Band gap and volume per atom in a set of crystals that contain caesium

We calculated the band gap and volume per atom of 13 crystals that contain caesium with PBE, using CP2K. The table shows the results.

```
crystal       structure  band gap (eV)  volume per atom (Å³)
Cs2SrPbF6         Fm-3m            4.9                 23.46
Cs4Br3Cl           Cmmm            4.2                 41.90
Cs2LaAgCl6        Fm-3m            3.7                 34.36
CsInPb2F6            R3            3.6                 23.05
CsPbI3           P4/mbm            1.5                 50.97
Cs2NaPb3I9        P-3m1            1.4                 52.74
Cs2GaTlBr3F3        R3m            1.3                 29.98
CsSnI2Cl         P4/mmm            0.5                 45.58
Cs2Cd3P2Se       P6/mmm            0.0                 56.02
Cs2ScTa2O8       P4/mmm            0.0                 17.30
Cs2LuTa2O8       P4/mmm            0.0                 17.49
CsInTeSe           Pmm2            0.0                 45.19
Cs2LiInI6        P4/mmm            0.0                 45.40
```

For the 3 crystals that contain fluorine, the mean band gap comes to 3.3 eV. The remaining crystals have a mean of 1.1 eV. No clear connection between the band gap and the volume per atom can be seen in this table.